This page gathers band gaps for 6 crystals of space group P6_3/mmc. None of these numbers are measured. They come from HSE06@PBE calculations run in GPAW 26.7.0. The crystal structures had been relaxed with r2SCAN+rVV10 before these calculations. We list the mean atomic mass for reference. It is obtained from the formula alone.

| crystal | mean atomic mass (u) | band gap (eV) |
|---|---|---|
| MoTe2 | 117.05 | 1.13 |
| WSe2 | 113.93 | 1.43 |
| WS2 | 82.65 | 1.50 |
| WO2 | 71.95 | 1.83 |
| GaN | 41.87 | 2.55 |
| AlN | 20.49 | 3.01 |

There is no exception here: the crystal that comes first by band gap comes last by mean atomic mass, and so on down the list.